The density of states near the Fermi level and work function of films that contain indium from calculation

The calculations used WC as implemented in GPAW. They were carried out for 15 films that contain indium. The table gives the resulting density of states near the Fermi level and work function. Before these calculations, all structures were relaxed with PBEsol.

| crystal | crystal structure | film | DOS within 0.2 eV of the Fermi level (states/eV per atom) | work function (eV) |
|---|---|---|---|---|
| In2Au(110) | – | 9 Å, Au at the surface | 0.38 | 4.293 |
| Li2TiInO4(001) | – | 8 Å, In at the surface | 0.22 | 3.494 |
| Li3In2(10-11) | R-3m | 11.7 Å | 0.32 | 3.347 |
| Al4In8Cu3Ag3(100) | – | 10 Å, Al at the surface | 0.30 | 4.192 |
| Al3Ga5In2Au5(110) | – | 11 Å, In at the surface | 0.33 | 4.369 |
| InCu3O2(0001) | R-3m | 9.7 Å | 0.05 | 4.450 |
| AlInPt(110) | – | 8 Å, In at the surface | 0.46 | 4.393 |
| In8Cu3Ag3Sn4(100) | – | 10 Å, Sn at the surface | 0.48 | 4.303 |
| AlInCo4Cu2(001) | – | 8 Å, In at the surface | 0.98 | 4.401 |
| In3AuSn(010) | Cm | 7.0 Å | 0.40 | 4.089 |
| LiIn4Au(110) | – | 9 Å, Li at the surface | 0.49 | 3.688 |
| In4CdAu(110) | – | 9 Å, Cd at the surface | 0.44 | 4.147 |
| Na3Zn5In2Sb5(100) | – | 11 Å, In at the surface | 0.22 | 4.342 |
| In2Pt3Sn4(111) | – | 11 Å, In at the surface | 0.45 | 4.221 |
| In4AuPt(110) | – | 9 Å, Pt at the surface | 0.45 | 4.345 |

InCu3O2(0001) has the largest work function of the table, 4.450 eV. Li3In2(10-11) has the smallest, 3.347 eV. The density of states near the Fermi level and the work function show no clear relation in this table. Taken together, the 3 crystals that contain lithium average 3.510 eV in work function. The remaining crystals average 4.295 eV.